Below are the band gap, effective electron mass and effective hole mass of 6 crystals that contain oxygen. These were computed, not measured. We used vdW-DF-cx as run in SIESTA. We did not relax the structures here. That had been done earlier with HSE06.

```
crystal,structure,band gap (eV),electron mass (mₑ),hole mass (mₑ)
CaSn2O5,C2/c,1.669,0.29,2.197
La2MgSiO6,R-3,4.022,0.96,1.826
TiO2,Pnma,2.560,2.29,1.696
CaPb2O5,C2/c,0.481,0.22,1.635
La2MgTiO6,R-3,3.343,2.09,1.099
La2MgHfO6,R-3,4.402,2.39,1.082
```

- The effective electron mass was largest for La2MgHfO6 (2.39 mₑ) and smallest for CaPb2O5 (0.22 mₑ).
- A larger band gap generally went with a larger effective electron mass. This was a tendency, not a strict rule.
- The tendency failed for La2MgSiO6 and TiO2. La2MgSiO6 had a larger band gap (4.022 eV against 2.560 eV). But its effective electron mass of 0.96 mₑ was smaller than the 2.29 mₑ of TiO2.
- The 3 crystals that contain lanthanum had a mean effective electron mass of 1.81 mₑ. The others averaged 0.93 mₑ.